### Maximum atomic spin moment and gap between filled and empty levels across point defects in crystals that contain nitrogen

Here are maximum atomic spin moment and gap between filled and empty levels for 9 point defects in crystals that contain nitrogen. All values come from DD-RSH-CAM calculations run in the unnamed plane-wave code. All geometries had been relaxed with r2SCAN before this step.

\begin{tabular}{lrrrr}
\hline
crystal & crystal structure & defect & max. spin moment of an atom (μB) & gap between filled and empty levels (eV) \\
\hline
SrN6 & Fddd & S-doped, cell of 42 atoms & 0.23 & 5.00 \\
MgCN2 & P6\_3/mmc & Au-doped, cell of 72 atoms & 0.52 & 3.37 \\
GaN & wurtzite & Pt-doped, cell of 36 atoms & 1.32 & 2.66 \\
AgBC4N4 & P-43m & Zn-doped, cell of 40 atoms & 0.74 & 2.63 \\
ZnAlNO & Pmc2\_1 & As-doped, cell of 32 atoms & 0.35 & 1.84 \\
Zn2GaNO2 & Cmc2\_1 & Cd-doped, cell of 36 atoms & 0.44 & 1.80 \\
Ge3N4 & P6\_3/m & 5.56\% Ag & 0.69 & 1.72 \\
ZnSiN2 & Pna2\_1 & Sb-doped, cell of 32 atoms & 0.22 & 1.59 \\
BeSiN2 & Pna2\_1 & In-doped, cell of 32 atoms & 0.45 & 1.42 \\
\hline
\end{tabular}

S-doped SrN6 comes out with the largest gap between filled and empty levels, 5.00 eV. The smallest gap between filled and empty levels belongs to In-doped BeSiN2, at 1.42 eV. We see no clear connection between gap between filled and empty levels and maximum atomic spin moment for these crystals. Among the crystals, 3 contain zinc. Their mean gap between filled and empty levels is 1.74 eV, against 2.80 eV for the remaining ones.